# Bulk modulus and shear modulus of crystals of two elements

We calculated the bulk modulus and shear modulus of 16 crystals of two elements with PET-OMat-S+D3(BJ), using UPET 0.3.1, and collected the results in the table. The mean atomic mass is not a calculated result. It follows directly from the formula.

```json
[
  {"crystal": "AsF5", "structure": "I4/m", "mean atomic mass (u)": 28, "bulk modulus (GPa)": 19.0, "shear modulus (GPa)": 13.0},
  {"crystal": "MgO", "structure": "zinc blende", "mean atomic mass (u)": 20, "bulk modulus (GPa)": 119.8, "shear modulus (GPa)": 51.8},
  {"crystal": "HfCl4", "structure": "P2/c", "mean atomic mass (u)": 64, "bulk modulus (GPa)": 11.3, "shear modulus (GPa)": 6.0},
  {"crystal": "ZnSe", "structure": "P4/nmm", "mean atomic mass (u)": 72, "bulk modulus (GPa)": 29.3, "shear modulus (GPa)": 20.9},
  {"crystal": "In2S3", "structure": "P-3m1", "mean atomic mass (u)": 65, "bulk modulus (GPa)": 40.5, "shear modulus (GPa)": 21.8},
  {"crystal": "MgSe", "structure": "rock salt", "mean atomic mass (u)": 52, "bulk modulus (GPa)": 65.5, "shear modulus (GPa)": 46.5},
  {"crystal": "InS", "structure": "R3m", "mean atomic mass (u)": 73, "bulk modulus (GPa)": 28.9, "shear modulus (GPa)": 17.6},
  {"crystal": "MgCl2", "structure": "P-4m2", "mean atomic mass (u)": 32, "bulk modulus (GPa)": 17.4, "shear modulus (GPa)": 8.6},
  {"crystal": "Sc2O3", "structure": "P-3m1", "mean atomic mass (u)": 28, "bulk modulus (GPa)": 177.7, "shear modulus (GPa)": 38.6},
  {"crystal": "HgS", "structure": "Pnma", "mean atomic mass (u)": 116, "bulk modulus (GPa)": 22.1, "shear modulus (GPa)": 11.3},
  {"crystal": "BaTe", "structure": "rock salt", "mean atomic mass (u)": 132, "bulk modulus (GPa)": 30.7, "shear modulus (GPa)": 17.0},
  {"crystal": "SnBr4", "structure": "P-43m", "mean atomic mass (u)": 88, "bulk modulus (GPa)": 6.1, "shear modulus (GPa)": 1.3},
  {"crystal": "GaP", "structure": "zinc blende", "mean atomic mass (u)": 50, "bulk modulus (GPa)": 82.1, "shear modulus (GPa)": 51.2},
  {"crystal": "AlCl3", "structure": "R-3c", "mean atomic mass (u)": 33, "bulk modulus (GPa)": 44.5, "shear modulus (GPa)": 35.6},
  {"crystal": "ZrC", "structure": "zinc blende", "mean atomic mass (u)": 52, "bulk modulus (GPa)": 140.9, "shear modulus (GPa)": 40.8},
  {"crystal": "HgSe", "structure": "Pnma", "mean atomic mass (u)": 140, "bulk modulus (GPa)": 22.6, "shear modulus (GPa)": 11.1}
]
```

The highest bulk modulus in the table belongs to Sc2O3 (177.7 GPa), the lowest to SnBr4 (6.1 GPa). Compare the shear modulus and bulk modulus columns: a higher shear modulus tends to go with a higher bulk modulus. Sc2O3 and GaP break the rule: GaP has a higher shear modulus (51.2 GPa against 38.6 GPa) and still a lower bulk modulus (82.1 GPa against 177.7 GPa).